**Crystals that contain oxygen: band gap and mean nearest-neighbour distance**

Each row is one of 8 crystals that contain oxygen, and the columns give its band gap and mean nearest-neighbour distance as calculated with PBE using VASP 6.6.1.

```
crystal    structure  band gap (eV)  mean nearest-neighbour distance (Å)
RuO2            Pa-3          0.000                                1.995
ZrHf2NbO8       C222          0.000                                2.054
Re3MoO12      P4/mmm          0.000                                1.892
BaCdO2        P4/mmm          0.000                                2.620
HgO        rock salt          0.000                                2.467
CdSn2O3           Cm          0.905                                2.200
Zn3Al2O6         R3m          1.594                                1.946
LaScO3          C2/m          3.726                                2.168
```

Start with the extremes: the mean nearest-neighbour distance is largest for BaCdO2, at 2.620 Å, and smallest for Re3MoO12, at 1.892 Å. Knowing the mean nearest-neighbour distance of a crystal here tells you little about its band gap.

With PBE, calculated band gaps tend to come out smaller than measured ones.